On the band gap and maximum zone-centre phonon frequency without LO shift of crystals that contain nitrogen

For 10 crystals that contain nitrogen, the table gives the band gap and maximum zone-centre phonon frequency without LO shift as calculated with PBEsol in Quantum ESPRESSO. The column of mean atomic mass follows from the chemical formula and was not calculated.

```
crystal     structure  band gap (eV)  max. phonon at Γ, no LO shift (cm⁻¹)  mean atomic mass (u)
AgHg2N         P4/mmm            0.0                                 540.3                130.76
ZrPN3            Amm2            0.6                                1083.6                 32.84
WN           P6_3/mmc            0.0                                 613.2                 98.92
GaN          P4_2/mnm            1.9                                 731.0                 41.87
Y2C3N6           C2/m            2.4                                2127.9                 27.08
WMoN2            P3m1            0.0                                 739.3                 76.95
Al4AsN3         P-43m            0.0                                 578.0                 28.11
GaSb5As2N4       P31m            0.0                                 559.5                 73.70
AlBSbN            R3m            0.0                                 805.7                 43.39
AuCSN          P6_3mc            1.0                                2198.1                 63.76
```

The highest maximum zone-centre phonon frequency without LO shift in the table belongs to AuCSN, the lowest maximum zone-centre phonon frequency without LO shift to AgHg2N. The band gap and the maximum zone-centre phonon frequency without LO shift mostly rise together: crystals with a larger band gap usually show a higher maximum zone-centre phonon frequency without LO shift. GaN and ZrPN3 go against this tendency: GaN has the larger band gap of the two (1.9 eV against 0.6 eV), yet its maximum zone-centre phonon frequency without LO shift, 731.0 cm⁻¹, is lower than that of ZrPN3, 1083.6 cm⁻¹.